**Calculated mean nearest-neighbour distance and density of crystals of space group Cm that contain nitrogen**

The values below are calculated with PBE in SIESTA and cover the mean nearest-neighbour distance and density of 9 crystals of space group Cm that contain nitrogen.

| crystal | mean nearest-neighbour distance (Å) | density (g/cm³) |
|---|---|---|
| NaLi2C3N3O3 | 1.4831 | 1.83 |
| B2PN | 1.6777 | 3.03 |
| ScAl3N4 | 1.9288 | 3.24 |
| Al3Ga2InP2N4 | 2.0484 | 4.18 |
| ScAlInN3 | 1.9913 | 4.64 |
| ScGa2N3 | 1.9981 | 4.88 |
| ScAl2In3N6 | 2.0074 | 5.19 |
| Sc2AlIn2N5 | 2.1981 | 5.93 |
| Zr7HfC5N3 | 2.3156 | 7.51 |

Crystals with a larger mean nearest-neighbour distance tend to have a higher density as well, although the trend is not strict. The tendency does not hold for Al3Ga2InP2N4 and ScGa2N3. With a mean nearest-neighbour distance of 2.0484 Å, Al3Ga2InP2N4 exceeds ScGa2N3 (1.9981 Å) in this respect, but its density of 4.18 g/cm³ is lower than that of ScGa2N3, which is 4.88 g/cm³. With 7.51 g/cm³, Zr7HfC5N3 tops the table in density, and NaLi2C3N3O3 comes last with 1.83 g/cm³.